Calculations with r2SCAN, run in VASP 6.6.1, supplied the minimum direct gaps of the 15 crystals of three elements collected in the table below. The geometry of each crystal came from an earlier relaxation with PBE, a method other than the one used for the values here. The mean atomic mass listed in the table is not a result of the calculations. It follows directly from the chemical formula.

| crystal | mean atomic mass (u) | minimum direct gap (eV) |
|---|---|---|
| LiMgH3 (R3c) | 6.9 | 4.943 |
| Si5GeN8 (I-4) | 23.2 | 4.220 |
| Si6SnC7 (R3m) | 26.5 | 2.707 |
| ZrSi2O6 (C222) | 27.0 | 5.765 |
| Si3SnO8 (P2/m) | 27.6 | 3.443 |
| YAlO3 (Cm) | 32.8 | 4.203 |
| SnSiO4 (Pmmm) | 35.1 | 2.116 |
| Al3AsP2 (P3m1) | 36.3 | 2.807 |
| Be3PbO4 (P-62c) | 37.3 | 3.761 |
| Sr2TiO4 (I4/mmm) | 41.0 | 2.530 |
| HfSnO4 (Cmmm) | 60.2 | 2.786 |
| HfSi5Ge6 (Cm) | 62.9 | 0.697 |
| SrCaGe (Pnma) | 66.8 | 0.738 |
| AlGa2Sb3 (P6_3mc) | 88.6 | 0.369 |
| Pb5SeS4 (Immm) | 124.3 | 0.737 |

AlGa2Sb3 has the smallest minimum direct gap in the table (0.369 eV), and ZrSi2O6 the largest (5.765 eV). There is a general trend linking the two properties. Crystals whose minimum direct gap is larger mostly have a mean atomic mass that is lower. Be3PbO4 and Si6SnC7 go against the tendency: Be3PbO4 has the larger minimum direct gap of the two (3.761 eV against 2.707 eV), while its mean atomic mass is higher (37.3 u against 26.5 u). Likewise, the minimum direct gap of HfSnO4 is larger than that of SnSiO4, 2.786 eV against 2.116 eV, and still its mean atomic mass is higher, with 60.2 u for HfSnO4 compared with 35.1 u for SnSiO4.